Films that contain zirconium with their computed electron affinity, band gap and ionisation energy

Listed are 10 films that contain zirconium together with their electron affinity, band gap and ionisation energy. The numbers come from calculations with HSE06, run in VASP. Be aware that the structures were not relaxed with the same method. The relaxation was done earlier with PBEsol.

| crystal | crystal structure | film | electron affinity (eV) | band gap (eV) | ionisation energy (eV) |
|---|---|---|---|---|---|
| ZrNF(110) | half-Heusler | 7.3 Å | 1.5 | 4.44 | 6.0 |
| ZrO2(100) | P4_2/nmc | 3.6 Å | 2.0 | 5.14 | 7.1 |
| ZrHfO4(010) | P2_1/m | 5.4 Å | 2.2 | 4.61 | 6.8 |
| ZrPtGe(110) | half-Heusler | 8.7 Å | 3.8 | 0.34 | 4.1 |
| ZrGeO4(100) | I-4m2 | 3.8 Å | 3.9 | 4.97 | 8.9 |
| ZrHfS4(010) | P2_1/m | 5.6 Å | 4.0 | 1.53 | 5.5 |
| ZrGeTe(100) | P4/nmm | 11.6 Å | 4.1 | 0.17 | 4.3 |
| ZrInAgTe3(010) | P2_1/m | 4.1 Å | 4.1 | 1.63 | 5.7 |
| ZrPtSn2Te8(110) | – | 11 Å, Zr at the surface | 4.7 | 0.43 | 5.2 |
| ZrHfSe4(100) | I-4m2 | 7.9 Å | 4.8 | 1.09 | 5.9 |

Looking down the table, you will see that a higher ionisation energy mostly comes with a larger band gap, although not in every case. ZrO2(100) runs against this trend. Its band gap is larger than that of ZrGeO4(100) (5.14 eV against 4.97 eV), yet its ionisation energy is lower (7.1 eV against 8.9 eV).